### Minimum direct gap and electron affinity of films that contain iodine

The following table collects the minimum direct gap and electron affinity for 7 films that contain iodine. Every entry comes from a calculation with PBEsol in Quantum ESPRESSO.

| crystal | crystal structure | film | minimum direct gap (eV) | electron affinity (eV) |
|---|---|---|---|---|
| PtI2(010) | P2_1/c | 17.0 Å | 0.56 | 5.0 |
| ZnCdAsI(11-20) | R3m | 6.6 Å | 1.60 | 3.7 |
| CsPbI3(010) | Pnma | 4.8 Å | 3.14 | 2.9 |
| BaSrPI(11-20) | R3m | 9.2 Å | 1.31 | 2.0 |
| BaSrI2F2(010) | P2_1/m | 4.6 Å | 4.54 | 1.9 |
| Cs5I2Cl3(110) | – | 14 Å, I at the surface | 3.32 | 1.7 |
| KI(001) | – | 10 Å, K at the surface | 3.99 | 1.7 |

In most rows, the minimum direct gap is smaller when the electron affinity is larger. This is a tendency rather than a strict rule. An exception appears with BaSrI2F2(010) and Cs5I2Cl3(110). Although BaSrI2F2(010) has the larger electron affinity (1.9 eV against 1.7 eV), its minimum direct gap of 4.54 eV is larger than the 3.32 eV of Cs5I2Cl3(110). Of all the crystals listed, BaSrI2F2(010) has the largest minimum direct gap, 4.54 eV, while PtI2(010) has the smallest, 0.56 eV.